# Elastic constant C44, minimum direct gap and elastic constant C11 of crystals of two elements

Calculations with RPBE+D3 in GPAW gave elastic constant C44, minimum direct gap and elastic constant C11 for 9 crystals of two elements, as tabulated below. The mean atomic mass is not a calculated result. It follows from the formula.

```
crystal,C44 (GPa),mean atomic mass (u),minimum direct gap (eV),C11 (GPa)
CdTe (wurtzite),9.03,120.0,0.9,48.12
AlSb (zinc blende),38.66,74.4,1.5,79.97
InP (wurtzite),24.80,72.9,0.7,103.51
GaAs (wurtzite),32.16,72.3,0.4,124.70
GaAs (zinc blende),52.66,72.3,0.4,102.74
AlAs (wurtzite),31.56,51.0,1.8,128.12
AlAs (zinc blende),53.08,51.0,2.0,106.83
GaP (zinc blende),63.70,50.3,1.7,126.12
GaN (zinc blende),134.56,41.9,1.5,251.69
```

Crystals with a higher elastic constant C44 mostly have a lower mean atomic mass. Compare AlSb and AlAs (wurtzite): AlSb has the higher elastic constant C44 (38.66 GPa, 31.56 GPa), yet its mean atomic mass of 74.4 u is higher than that of AlAs (wurtzite), 51.0 u. Going down the group gives a falling elastic constant C44 at every step: GaN 134.56 GPa, GaP 63.70 GPa, GaAs (zinc blende) 52.66 GPa.